Calculated ionisation energy, electron affinity and minimum direct gap of films that contain oxygen

Each row of the table corresponds to one of 8 films that contain oxygen and gives its ionisation energy, electron affinity and minimum direct gap. The values were calculated with PW91 using SIESTA 5.4.2. The calculations start from crystal structures that had previously been relaxed with PBE.

```
crystal	crystal structure	film	ionisation energy (eV)	electron affinity (eV)	minimum direct gap (eV)
LiO(11-20)	P6_3/mmc	6.3 Å	4.4	2.219	2.2
Lu2Si2O7(110)	C2/m	10.6 Å	6.5	2.354	4.2
LaAlO3(100)	I4/mcm	10.8 Å	6.1	2.410	3.7
BaAu2PbO4(010)	C2/m	7.6 Å	4.6	4.375	0.2
Ta2O5(010)	Pmmn	13.1 Å	5.4	4.440	2.0
AgReO4(001)	I4_1/a	8.7 Å	7.5	5.035	2.5
NbBO4(110)	I4_1/amd	6.7 Å	7.8	5.199	2.7
ZnP2O6(001)	C2/c	4.7 Å	8.1	5.218	2.9
```

Of all entries, ZnP2O6(001) has the highest ionisation energy, at 8.1 eV, while LiO(11-20) has the lowest ionisation energy, at 4.4 eV. As a rule, though not without exceptions, the crystals whose electron affinity is larger are also those whose ionisation energy is higher. An example that runs the other way is BaAu2PbO4(010), whose electron affinity of 4.375 eV is larger than the 2.354 eV of Lu2Si2O7(110), while its ionisation energy, 4.6 eV, is lower than the 6.5 eV found for Lu2Si2O7(110).